Calculations with PBE, performed in SIESTA, provide the maximum atomic spin moment and density of states near the Fermi level of 9 point defects in crystals that contain cobalt, which are shown in the table.

```
crystal    crystal structure                                            defect  max. spin moment of an atom (μB)  DOS within 0.4 eV of the Fermi level (states/eV per atom)
CoNiSi2                 Pmm2                                            25% Zn                               0.0                                                       0.35
Al3FeCo4               Im-3m                      Co vacancy, cell of 31 atoms                               2.7                                                       0.53
CoSe2                   Pa-3                                          6.25% Te                               0.9                                                       0.54
Fe4Co3Ni              P4/mmm                                          16.7% Cu                               2.8                                                       0.89
Co                       hcp  4.17% Fe, −3% biaxial strain in the (0001) plane                               2.5                                                       1.00
Co8Ni3Ir3               P3m1                                          12.5% Fe                               2.7                                                       1.20
CoIr                  P4/nmm                                            25% Mn                               2.9                                                       1.22
Co2PdPt                 Cmmm                      Pd vacancy, cell of 31 atoms                               2.0                                                       1.29
TiNbCo4                F-43m               Nb-on-Co antisite, cell of 24 atoms                               0.0                                                       1.41
```

The crystals the Co vacancy in Al3FeCo4 and CoSe2 with 6.25% Te have nearly the same density of states near the Fermi level (0.53 states/eV per atom and 0.54 states/eV per atom), but clearly different values of maximum atomic spin moment (2.7 μB and 0.9 μB). The maximum atomic spin moment does not follow the density of states near the Fermi level in any evident way here.